Computed values of band gaps for crystals that contain tellurium

Calculations with HSE06@PBE in GPAW 26.7.0 gave the band gaps of 10 crystals that contain tellurium, which are collected in this table. All crystals were taken in structures that had already been relaxed with PBEsol. Unlike the other columns, the mean atomic mass followed directly from the chemical formula.

| crystal | structure | mean atomic mass (u) | band gap (eV) |
|---|---|---|---|
| LaYTe3 | P3m1 | 122.1 | 1.3 |
| ZnCd3Te2Se2 | Cmm2 | 102.0 | 1.3 |
| Zn3Te2Se | I-4m2 | 88.4 | 2.0 |
| ZnCd2Te3 | Cmc2_1 | 112.2 | 1.6 |
| Mg5Te4Se | I-4 | 71.1 | 3.2 |
| Zn4TeSe3 | Cm | 78.3 | 1.9 |
| Zn2Cd2TeSeS2 | P-42_1m | 78.3 | 1.7 |
| Ga2Te5 | I4/m | 111.1 | 1.2 |
| CsKTe | half-Heusler | 99.9 | 2.7 |
| YTlTe2 | R-3m | 137.1 | 0.9 |

Crystals with a larger band gap mostly had a lower mean atomic mass. CsKTe and Zn2Cd2TeSeS2 went against this. With a band gap of 2.7 eV, CsKTe exceeded Zn2Cd2TeSeS2, at 1.7 eV, yet the mean atomic mass of CsKTe was 99.9 u and thus higher than the 78.3 u of Zn2Cd2TeSeS2. Of the crystals in the table, Mg5Te4Se had the largest band gap, at 3.2 eV, and YTlTe2 the smallest, at 0.9 eV.